Here are transverse speed of sound and elastic constant C11 for 12 crystals of three elements. Every value was calculated with EAM, using LAMMPS.

| crystal | structure | transverse speed of sound (km/s) | C11 (GPa) |
|---|---|---|---|
| Zr2Co3Ni | R-3m | 2.8 | 254.3 |
| Fe2CoNi | P-6m2 | 2.3 | 215.6 |
| Fe2Co3Pd3 | P4mm | 2.3 | 237.7 |
| TiPtMo2 | P4_2/mmc | 2.7 | 348.4 |
| CoNi2Cu | I-4m2 | 2.9 | 224.0 |
| Fe8CoNi3 | P-3m1 | 2.2 | 240.7 |
| Fe2NiCu | P3m1 | 2.2 | 200.1 |
| Al2Co5Pt | R-3m | 2.4 | 290.5 |
| Co5Ni4Pt | P3m1 | 2.5 | 268.0 |
| CoNiPd | I4mm | 2.4 | 256.7 |
| Co2Ni3Cu3 | P-4m2 | 2.8 | 211.6 |
| Fe2Co5Cu3 | P3m1 | 2.5 | 227.0 |

No clear trend links elastic constant C11 to transverse speed of sound in this set. For the 3 entries that contain platinum, the mean elastic constant C11 comes to 302.3 GPa. The remaining crystals average 229.7 GPa.

Of all entries, TiPtMo2 shows the highest elastic constant C11, 348.4 GPa, and Fe2NiCu the lowest, 200.1 GPa. The elastic constant C11 of Fe2CoNi (215.6 GPa) is close to that of Co2Ni3Cu3 (211.6 GPa). Their transverse speed of sound, however, is 2.3 km/s and 2.8 km/s respectively.